# Point defects in crystals that contain gold compared by change in volume per atom, distance to the site's neighbours and substitution energy

The 10 point defects in crystals that contain gold in the table below are compared by their change in volume per atom, distance to the site's neighbours and substitution energy. Every entry is a calculated value, obtained with MACE-MPA-0 as implemented in MACE.

| crystal | crystal structure | defect | change in volume (%) | mean distance to neighbours (Å) | substitution energy (eV) |
|---|---|---|---|---|---|
| NaAuF4 | I4/mcm | Sn-doped, cell of 24 atoms | -1.2 | 1.99 | -5.372 |
| Ta3Au | Pm-3n | V-doped, cell of 32 atoms | -0.7 | 2.99 | -0.098 |
| AuSnBi | P3m1 | Al-doped, cell of 27 atoms | -1.4 | 2.63 | 0.192 |
| BeAu | P2_13 | Ag-doped, cell of 32 atoms | -0.1 | 2.57 | 0.503 |
| In2Au | antifluorite | Pt-doped, cell of 24 atoms | -1.5 | 2.82 | -0.788 |
| Ag3Au | Cu3Au type | Ga-doped, cell of 32 atoms | -0.2 | 2.93 | 0.064 |
| AuSn | NiAs type | V-doped, cell of 32 atoms | -1.1 | 2.79 | 0.886 |
| LaAl3Au | I4mm | Pt-doped, cell of 25 atoms | -0.4 | 2.49 | -1.077 |
| In2Ag9Au | P4/mmm | Al-doped, cell of 24 atoms | -1.5 | 2.93 | 0.035 |
| Au | fcc | Na-doped, cell of 27 atoms | 0.1 | 2.94 | -0.743 |

The change in volume per atom does not appear to follow the substitution energy in any recognisable way here. The defects considered here are neutral, and their energies refer to atoms exchanged with the pure elements.